# The outward shift of the neighbours, maximum shift of a host atom and maximum gap near the Fermi level of point defects in crystals that contain silicon

The table below lists the outward shift of the neighbours, maximum shift of a host atom and maximum gap near the Fermi level of 8 point defects in crystals that contain silicon, all calculated with r2SCAN+D3(BJ) in the unnamed plane-wave code.

| crystal | crystal structure | defect | mean outward shift of neighbours (Å) | max. shift of a host atom (Å) | max. gap near the Fermi level (eV) |
|---|---|---|---|---|---|
| ZrSiC2 | R3m | Si vacancy, cell of 63 atoms | 0.448 | 0.547 | 0.87 |
| Mg2SiO4 | spinel | Si vacancy, cell of 55 atoms | 0.365 | 0.365 | 4.80 |
| Th2SiGeO8 | I-4m2 | Si vacancy, cell of 47 atoms | 0.059 | 0.083 | 3.80 |
| SiGe3Sn2N8 | R3m | Sn vacancy (4-fold site), cell of 27 atoms | 0.046 | 0.100 | 0.49 |
| Si2GeN4 | Imma | Ge vacancy, cell of 55 atoms | 0.062 | 0.133 | 1.43 |
| Si3SnO8 | C2/m | O vacancy (next to 2 Si and 1 Sn), cell of 47 atoms | -0.065 | 0.439 | 3.97 |
| Zn2SiGeAs4 | I-4 | As vacancy, cell of 39 atoms | -0.021 | 0.428 | 0.50 |
| Si3SnC4 | P-43m | Si-on-C antisite, cell of 64 atoms | 0.250 | 0.263 | 1.27 |

With 0.448 Å, the Si vacancy in ZrSiC2 shows the largest outward shift of the neighbours of the set, whereas the O vacancy in Si3SnO8, at -0.065 Å, shows the smallest outward shift of the neighbours. No clear relation between outward shift of the neighbours and maximum shift of a host atom appears in this table. Averaged over the 4 crystals that contain germanium, the outward shift of the neighbours is 0.036 Å. For the remaining crystals the mean is 0.249 Å.